Crystals that contain lithium and their minimum optical phonon frequency and elastic constant C33

The following table contains calculated values: the minimum optical phonon frequency and elastic constant C33 of 15 crystals that contain lithium, obtained with MACE-MPA-0 in MACE 0.3.16. Unlike the other columns, the mean atomic mass is not calculated but taken from the formula.

| crystal | mean atomic mass (u) | min. optical phonon at Γ (cm⁻¹) | C33 (GPa) |
|---|---|---|---|
| LiTiCo6C2 (P4/mmm) | 43.2 | 77.6 | 335 |
| LiFeO2 (R3m) | 23.7 | 144.4 | 250 |
| KLiTa2O6 (R3) | 50.4 | 48.6 | 199 |
| Li2SnN2 (P-3m1) | 32.1 | 212.2 | 135 |
| LiAgO (P6_3/mmc) | 43.6 | 48.9 | 135 |
| Li2LaAl3 (P6/mmm) | 39.0 | 92.0 | 111 |
| LiAgBi2O6 (R32) | 62.9 | -102.7 | 103 |
| Li3Ag3AsP (P3m1) | 56.3 | 45.5 | 93 |
| Li4AlCu2Ag (R-3m) | 36.2 | 59.5 | 91 |
| LiInS2 (R3m) | 46.5 | 72.5 | 87 |
| Li3Ag3SbAs (P3m1) | 67.6 | 31.6 | 84 |
| Li4InAg2Bi (R3m) | 70.9 | 37.0 | 76 |
| LiAu2Sn2Pb (R3m) | 140.9 | 30.9 | 61 |
| BaLiBi (P-6m2) | 117.8 | 51.8 | 39 |
| Rb2Li2Br2O (I4/mmm) | 51.5 | -205.2 | 29 |

The elastic constant C33 is highest for LiTiCo6C2, at 335 GPa, and lowest for Rb2Li2Br2O, at 29 GPa. The mean atomic mass and the elastic constant C33 tend to move in opposite directions: where the mean atomic mass is higher, the elastic constant C33 is usually lower. KLiTa2O6 and Li4AlCu2Ag form an exception: with mean atomic mass values of 50.4 u and 36.2 u, the elastic constant C33 of KLiTa2O6 (199 GPa) is higher than that of Li4AlCu2Ag (91 GPa). Although the mean atomic mass is almost equal for LiTiCo6C2 (43.2 u) and LiAgO (43.6 u), the elastic constant C33 differs markedly, at 335 GPa against 135 GPa.

Negative entries in the phonon table should be read as imaginary frequencies. A structure that shows one is not stable in the form given.